For 11 crystals of three elements, band gap and refractive index were calculated with r2SCAN+D3(BJ) using the unnamed code. The results are listed below. Geometries come from an earlier relaxation with r2SCAN. The mean atomic mass column is derived from the formula and was not calculated.

| crystal | structure | band gap (eV) | mean atomic mass (u) | long-wavelength refractive index |
|---|---|---|---|---|
| LaNbS4 | I4_1/a | 1.6 | 60.01 | 2.76 |
| Ti2N2O | Cmc2_1 | 2.4 | 27.95 | 2.35 |
| BaSr3O8 | Immm | 3.3 | 44.02 | 1.78 |
| MgSiP2 | I-42d | 1.6 | 28.58 | 2.78 |
| Ge2N2O | Cmc2_1 | 3.4 | 37.85 | 1.96 |
| ZrHfO4 | Pc | 4.3 | 55.62 | 2.17 |
| BaSrO4 | Cmmm | 3.1 | 48.16 | 1.80 |
| MgGeO3 | R-3 | 4.8 | 28.99 | 1.84 |
| Na3SbS4 | I-43m | 2.4 | 39.87 | 2.09 |
| LaNbO4 | I4_1/a | 4.7 | 49.30 | 2.08 |
| Ca4ClF7 | Pm | 6.6 | 27.40 | 1.51 |

Of all entries, MgSiP2 shows the highest refractive index and Ca4ClF7 the lowest: 2.78 against 1.51. Refractive index generally runs against band gap: crystals whose band gap is larger mostly have a lower refractive index. ZrHfO4 and BaSrO4 do not fit this pattern. Band gap is larger for ZrHfO4 (4.3 eV against 3.1 eV), while its refractive index is higher (2.17 against 1.80).